Calculated maximum zone-centre phonon frequency without LO shift and mean nearest-neighbour distance in crystals of three elements

The table lists maximum zone-centre phonon frequency without LO shift and mean nearest-neighbour distance for 10 crystals of three elements. All values were calculated with SevenNet-l3i5 in SevenNet 0.13.0.

| crystal | structure | max. phonon at Γ, no LO shift (cm⁻¹) | mean nearest-neighbour distance (Å) |
|---|---|---|---|
| Al3Te2S | P-3m1 | 253.7 | 2.75 |
| ZrPtGe | half-Heusler | 188.9 | 2.69 |
| Co2NiCu | I4/mmm | 303.9 | 2.46 |
| Si14GeSn | P-4m2 | 444.1 | 2.39 |
| BaTiO3 | cubic perovskite | 454.9 | 2.18 |
| Ce2TiO6 | P-3m1 | 602.3 | 2.18 |
| Zr4SiO10 | R-3m | 741.3 | 2.10 |
| ZrCrN2 | P-6 | 700.7 | 2.06 |
| Li7InO4 | Pmmm | 902.0 | 1.92 |
| Si4SnC5 | R3m | 887.5 | 1.91 |

The maximum zone-centre phonon frequency without LO shift ranges from 188.9 cm⁻¹ for ZrPtGe to 902.0 cm⁻¹ for Li7InO4. The table shows a tendency. As the mean nearest-neighbour distance grows, the maximum zone-centre phonon frequency without LO shift mostly falls. The tendency fails for Al3Te2S and ZrPtGe. The mean nearest-neighbour distance is 2.75 Å for Al3Te2S and 2.69 Å for ZrPtGe. The maximum zone-centre phonon frequency without LO shift is 253.7 cm⁻¹ for Al3Te2S and 188.9 cm⁻¹ for ZrPtGe, so that of Al3Te2S is higher.